**A computational survey of maximum shift of a host atom and maximum gap near the Fermi level in point defects in crystals that contain aluminium**

We report the maximum shift of a host atom and maximum gap near the Fermi level of 7 point defects in crystals that contain aluminium. All values were obtained from r2SCAN calculations performed with VASP.

| crystal | crystal structure | defect | max. shift of a host atom (Å) | max. gap near the Fermi level (eV) |
|---|---|---|---|---|
| Al2SiO5 | P-1 | O vacancy (site 9 of 10), cell of 31 atoms | 0.210 | 4.82 |
| LaAlO3 | I4/mcm | O interstitial, cell of 41 atoms | 0.702 | 4.36 |
| AlBN2 | P3m1 | N vacancy (next to 1 B), cell of 35 atoms | 0.164 | 2.66 |
| AlIn4AsP4 | R3m | Al-on-P antisite (site 1 of 4), cell of 30 atoms | 0.150 | 0.67 |
| AlIn2As3 | I-4m2 | As-on-Al antisite, cell of 30 atoms | 0.137 | 0.67 |
| YScAlN3 | Cm | N vacancy (next to 3 Al, 2 Sc and 1 Y), cell of 23 atoms | 0.160 | 0.59 |
| AlGa2AsP2 | P3m1 | P-on-Al antisite, cell of 24 atoms | 0.062 | 0.32 |

- Among the crystals considered, the O interstitial in LaAlO3 has the largest maximum shift of a host atom (0.702 Å), while the P-on-Al antisite in AlGa2AsP2 has the smallest (0.062 Å).
- The maximum gap near the Fermi level generally follows the maximum shift of a host atom, being larger in crystals whose maximum shift of a host atom is larger.
- This tendency is not without exceptions. Although the N vacancy in YScAlN3 has the larger maximum shift of a host atom (0.160 Å against 0.137 Å for the As-on-Al antisite in AlIn2As3), its maximum gap near the Fermi level of 0.59 eV is smaller than that of the As-on-Al antisite in AlIn2As3, 0.67 eV.
- For the 3 entries that contain arsenic, the mean maximum shift of a host atom amounts to 0.116 Å, as against 0.309 Å for the rest.